Effective electron mass and minimum direct gap of crystals that contain gallium

11 crystals that contain gallium were calculated with PBE in CP2K. The table gives their effective electron mass and minimum direct gap. Structures were relaxed beforehand with PBEsol. The mean atomic mass is derived from the composition alone, not from the calculations.

```json
[
  {"crystal": "ScAlGa2O6 (R3)", "mean atomic mass (u)": 30.74, "electron mass (mₑ)": 0.364, "minimum direct gap (eV)": 4.224},
  {"crystal": "Al3GaO6 (Pm)", "mean atomic mass (u)": 24.67, "electron mass (mₑ)": 0.474, "minimum direct gap (eV)": 2.930},
  {"crystal": "Sc2Zn2AlGaO8 (Pm)", "mean atomic mass (u)": 31.81, "electron mass (mₑ)": 0.378, "minimum direct gap (eV)": 2.812},
  {"crystal": "Mg4Ga2O7 (P6_3/mmc)", "mean atomic mass (u)": 26.82, "electron mass (mₑ)": 0.286, "minimum direct gap (eV)": 2.712},
  {"crystal": "ZnGa4CdO8 (F-43m)", "mean atomic mass (u)": 41.76, "electron mass (mₑ)": 0.221, "minimum direct gap (eV)": 2.098},
  {"crystal": "YAlGa2N4 (Pm)", "mean atomic mass (u)": 38.92, "electron mass (mₑ)": 0.191, "minimum direct gap (eV)": 1.885},
  {"crystal": "Sc5GaN6 (P-6m2)", "mean atomic mass (u)": 31.55, "electron mass (mₑ)": 0.530, "minimum direct gap (eV)": 1.578},
  {"crystal": "Al4GaInN6 (P3m1)", "mean atomic mass (u)": 31.38, "electron mass (mₑ)": 0.304, "minimum direct gap (eV)": 1.532},
  {"crystal": "GaIn3O6 (R3)", "mean atomic mass (u)": 51.02, "electron mass (mₑ)": 0.164, "minimum direct gap (eV)": 1.463},
  {"crystal": "Al2Ga4AsP5 (Cm)", "mean atomic mass (u)": 46.89, "electron mass (mₑ)": 0.159, "minimum direct gap (eV)": 1.398},
  {"crystal": "Ga3AlAs4 (Cm)", "mean atomic mass (u)": 66.98, "electron mass (mₑ)": 0.048, "minimum direct gap (eV)": 0.676}
]
```

The effective electron mass ranges from 0.048 mₑ for Ga3AlAs4 to 0.530 mₑ for Sc5GaN6. A larger effective electron mass tends to go with a lower mean atomic mass in this set. The trend breaks for Sc2Zn2AlGaO8 and Mg4Ga2O7. Although the effective electron mass of Sc2Zn2AlGaO8 is larger, at 0.378 mₑ against 0.286 mₑ, its mean atomic mass of 31.81 u is higher than the 26.82 u of Mg4Ga2O7. 3 entries contain scandium. Their effective electron mass averages 0.424 mₑ, compared with 0.231 mₑ for the others.